**Calculated mean nearest-neighbour distance, work function, surface energy and density of states near the Fermi level of films that contain tungsten**

Below are 7 films that contain tungsten with their mean nearest-neighbour distance, work function, surface energy and density of states near the Fermi level, as calculated in SIESTA with LDA.

```json
[
  {"crystal": "TaW2(001)", "crystal structure": "Fmmm", "film": "13.5 Å", "mean nearest-neighbour distance (Å)": 2.6930, "work function (eV)": 4.71, "surface energy (J/m²)": 3.769, "DOS within 0.2 eV of the Fermi level (states/eV per atom)": 0.58},
  {"crystal": "W2Mo(001)", "crystal structure": "Fmmm", "film": "13.4 Å", "mean nearest-neighbour distance (Å)": 2.6627, "work function (eV)": 4.74, "surface energy (J/m²)": 3.750, "DOS within 0.2 eV of the Fermi level (states/eV per atom)": 0.63},
  {"crystal": "WMo2(001)", "crystal structure": "Fmmm", "film": "13.3 Å", "mean nearest-neighbour distance (Å)": 2.6592, "work function (eV)": 4.53, "surface energy (J/m²)": 3.371, "DOS within 0.2 eV of the Fermi level (states/eV per atom)": 0.76},
  {"crystal": "Nb2WMo2(110)", "crystal structure": "C2/m", "film": "8.5 Å", "mean nearest-neighbour distance (Å)": 2.6064, "work function (eV)": 4.09, "surface energy (J/m²)": 3.395, "DOS within 0.2 eV of the Fermi level (states/eV per atom)": 0.82},
  {"crystal": "WP(100)", "crystal structure": "Pnma", "film": "8.5 Å", "mean nearest-neighbour distance (Å)": 2.4219, "work function (eV)": 4.98, "surface energy (J/m²)": 2.777, "DOS within 0.2 eV of the Fermi level (states/eV per atom)": 0.55},
  {"crystal": "IrWO4(010)", "crystal structure": "Cmmm", "film": "6.7 Å", "mean nearest-neighbour distance (Å)": 1.9514, "work function (eV)": 5.35, "surface energy (J/m²)": 1.612, "DOS within 0.2 eV of the Fermi level (states/eV per atom)": 0.82},
  {"crystal": "WO2(100)", "crystal structure": "rutile", "film": "7.4 Å", "mean nearest-neighbour distance (Å)": 1.9278, "work function (eV)": 6.10, "surface energy (J/m²)": 2.350, "DOS within 0.2 eV of the Fermi level (states/eV per atom)": 0.37}
]
```

On the whole, the surface energy and the mean nearest-neighbour distance go up together: a higher surface energy tends to come with a larger mean nearest-neighbour distance. The trend breaks for Nb2WMo2(110) and WMo2(001). Nb2WMo2(110) has a surface energy of 3.395 J/m² and WMo2(001) one of 3.371 J/m², yet the mean nearest-neighbour distance is 2.6064 Å for Nb2WMo2(110) and 2.6592 Å for WMo2(001), so smaller for Nb2WMo2(110).